The following table summarizes calculated gap between filled and empty levels and maximum atomic spin moment for 11 point defects in crystals that contain gallium. The calculations employed HSE03 as implemented in VASP 6.6.1. The crystal structures were relaxed beforehand with PBEsol.

| crystal | crystal structure | defect | gap between filled and empty levels (eV) | max. spin moment of an atom (μB) |
|---|---|---|---|---|
| ZnGa2O4 | spinel | Mn-doped, cell of 28 atoms | 2.615 | 4.507 |
| GaAl3N4 | P3m1 | Fe-doped, cell of 32 atoms | 2.851 | 4.004 |
| Ga2InAs3 | R3 | Ti-doped, cell of 24 atoms | 0.284 | 0.882 |
| AlGaIn4As2P4 | C222 | Sn-doped, cell of 24 atoms | 0.000 | 0.328 |
| GaInSb2 | P-4m2 | In vacancy, cell of 31 atoms | 0.000 | 0.195 |
| Ga2O3 | R-3c | Zn-doped, cell of 40 atoms | 0.000 | 0.109 |
| AlGaCu2O4 | P-3m1 | Al vacancy, cell of 31 atoms | 0.000 | 0.260 |
| GaAgTe2 | I-42d | Se-doped, cell of 32 atoms | 0.390 | 0.312 |
| GaIn4As2P3 | R3m | P-on-In antisite (site 1 of 4), cell of 30 atoms | 0.052 | 0.003 |
| Al2GaN3 | P3m1 | Hg-doped, cell of 24 atoms | 0.000 | 0.243 |
| ScGa2InO6 | P-3m1 | Zn-doped, cell of 30 atoms | 0.773 | 0.313 |

- The largest maximum atomic spin moment in the table, 4.507 μB, belongs to Mn-doped ZnGa2O4, and the smallest, 0.003 μB, to the P-on-In antisite in GaIn4As2P3.
- With some exceptions, the crystals with a larger gap between filled and empty levels also show a larger maximum atomic spin moment.
- One departure from the trend concerns the P-on-In antisite in GaIn4As2P3 and Sn-doped AlGaIn4As2P4: the gap between filled and empty levels of the P-on-In antisite in GaIn4As2P3 is larger (0.052 eV versus 0.000 eV), yet its maximum atomic spin moment (0.003 μB) is smaller than that of Sn-doped AlGaIn4As2P4 (0.328 μB).